We calculated the Young's modulus, elastic constant C44 and mean nearest-neighbour distance of 11 crystals that contain gallium with MACE-MPA-0+D3(BJ), using MACE, and collected the results in this table. Not all of these crystals are necessarily possible to make. Calculations of this kind can't tell, and some of them exist only on paper.

```
crystal	Young's modulus (GPa)	C44 (GPa)	mean nearest-neighbour distance (Å)
AlGaSeS (P3m1)	54.61	14.3	2.3906
Ga4In3Sb4As3 (R3m)	57.82	18.8	2.5983
GaAlSb2 (P3m1)	67.63	22.6	2.6540
Ga2GeS (I-42d)	63.17	29.0	2.4130
Ga5AsP4 (R3m)	104.28	35.8	2.3667
AlGaIn2S6 (P-6m2)	86.17	39.0	2.4260
GaCu2BS4 (I-4)	105.71	52.6	2.0639
ScGa3O6 (R-3)	210.51	58.5	1.9522
Y2GaInO6 (R3)	158.69	58.8	2.0923
YAlGa2O6 (R3)	203.18	72.4	1.9499
Al3GaO6 (R-3)	276.50	72.6	1.8698
```

In most cases, the crystals with a higher Young's modulus also show a higher elastic constant C44. Not every pair fits. The Young's modulus of GaAlSb2 is higher than that of Ga2GeS (67.63 GPa against 63.17 GPa), and still the elastic constant C44 of GaAlSb2 is lower (22.6 GPa against 29.0 GPa).

Al3GaO6 comes out on top for elastic constant C44 with 72.6 GPa, while AlGaSeS sits at the bottom with 14.3 GPa. On average, the elastic constant C44 is 65.6 GPa for the 4 crystals that contain oxygen and 30.3 GPa for the rest.